**Table of effective electron mass, mean nearest-neighbour distance and minimum direct gap for crystals that contain sulfur**

For 6 crystals that contain sulfur, the effective electron mass, mean nearest-neighbour distance and minimum direct gap were calculated with rVV10, using the unnamed code, and the results are collected in the following table.

\begin{tabular}{lrrr}
\hline
crystal & electron mass (mₑ) & mean nearest-neighbour distance (Å) & minimum direct gap (eV) \\
\hline
Y2Bi2Te3S3 (Pm) & 0.4 & 2.837 & 0.58 \\
BiSBr (Pnma) & 0.4 & 2.806 & 1.82 \\
Ge4TeSe2S (Pm) & 0.2 & 2.584 & 0.74 \\
W2MoS6 (P3m1) & 0.7 & 2.439 & 1.41 \\
V2Pd3S8 (P-3m1) & 0.9 & 2.210 & 1.26 \\
Cu2C2SN2O (Pm) & 0.9 & 1.421 & 2.27 \\
\hline
\end{tabular}

In general, a larger effective electron mass goes together with a smaller mean nearest-neighbour distance. Not every pair follows this pattern. For Y2Bi2Te3S3 the effective electron mass is 0.4 mₑ and for Ge4TeSe2S it is 0.2 mₑ, so Y2Bi2Te3S3 has the larger effective electron mass, yet the mean nearest-neighbour distance of Y2Bi2Te3S3, 2.837 Å, is larger than the 2.584 Å of Ge4TeSe2S. The mean nearest-neighbour distance is largest for Y2Bi2Te3S3, at 2.837 Å, and smallest for Cu2C2SN2O, at 1.421 Å.